The density, band gap and mean nearest-neighbour distance of crystals of three elements

Calculations with the unnamed code at the BLYP level furnish the density, band gap and mean nearest-neighbour distance of the 12 crystals of three elements collected in the following table. The mean atomic mass is not a result of the calculations but follows directly from the chemical formula.

| crystal | structure | mean atomic mass (u) | density (g/cm³) | band gap (eV) | mean nearest-neighbour distance (Å) |
|---|---|---|---|---|---|
| GaPO4 | I-4 | 27 | 2.8 | 4.537 | 1.6019 |
| KTaO3 | cubic perovskite | 54 | 6.7 | 2.140 | 2.1963 |
| Li9Bi2Sb | Immm | 50 | 4.4 | 0.669 | 2.8861 |
| Ga3As2P | Imm2 | 65 | 4.5 | 0.000 | 2.4667 |
| In3As2P | Imm2 | 88 | 4.8 | 0.000 | 2.6696 |
| Al2AsN | Cm | 36 | 3.7 | 1.337 | 2.0779 |
| LiTaO3 | cubic perovskite | 47 | 6.2 | 2.362 | 2.1575 |
| AlPO4 | I-4 | 20 | 2.0 | 5.561 | 1.5776 |
| MgSiO3 | R-3 | 20 | 3.6 | 5.777 | 1.8369 |
| Zn3CdO4 | Pm | 47 | 5.6 | 0.417 | 2.0376 |
| Al3As2P | Imm2 | 44 | 3.1 | 1.776 | 2.4455 |
| BaZrN2 | P4/nmm | 64 | 5.6 | 1.224 | 2.2745 |

- The mean nearest-neighbour distance is largest for Li9Bi2Sb, with 2.8861 Å, and smallest for AlPO4, with 1.5776 Å.
- A larger mean nearest-neighbour distance tends to accompany a higher mean atomic mass in this table.
- Compare Li9Bi2Sb with Ga3As2P. With 2.8861 Å against 2.4667 Å, Li9Bi2Sb has a larger mean nearest-neighbour distance, yet its mean atomic mass of 50 u is lower than the 65 u of Ga3As2P.
- Down the group, the mean nearest-neighbour distance increases steadily: Al3As2P 2.4455 Å, Ga3As2P 2.4667 Å, In3As2P 2.6696 Å.